# Crystals of four elements: Fermi velocities

Here we look at 13 crystals of four elements. Their Fermi velocities were calculated with SCAN in VASP and are given in the table. All structures used here had first been relaxed with PBE. Note for the mean atomic mass: it comes from the formula alone, not from the calculations.

\begin{tabular}{lrrr}
\hline
crystal & structure & mean Fermi velocity (×10⁵ m/s) & mean atomic mass (u) \\
\hline
TaNbCN & Pmm2 & 3.82 & 75.0 \\
ZnGeAsN & P3m1 & 4.26 & 56.7 \\
TiTaSiC & R3m & 4.63 & 67.2 \\
CoRhBiAs & P3m1 & 4.78 & 111.4 \\
AlAgPtIr & P4mm & 4.96 & 130.5 \\
ZrMoCN & R3m & 5.05 & 53.3 \\
NiRhBiAs & P3m1 & 5.30 & 111.4 \\
CaNiSO & Pmmm & 5.35 & 36.7 \\
AlNiAgPt & P4mm & 5.71 & 97.2 \\
BaHfBiAs & R3m & 5.80 & 149.9 \\
ZrInAuPd & P4mm & 6.65 & 127.4 \\
CaCuSO & Pmmm & 6.66 & 37.9 \\
InBSbP & Pmm2 & 7.12 & 69.6 \\
\hline
\end{tabular}

Sorting by mean atomic mass leaves the Fermi velocity without a clear pattern. Averaged over the 3 crystals that contain nitrogen, the Fermi velocity is 4.38 ×10⁵ m/s. For the rest it is 5.70 ×10⁵ m/s.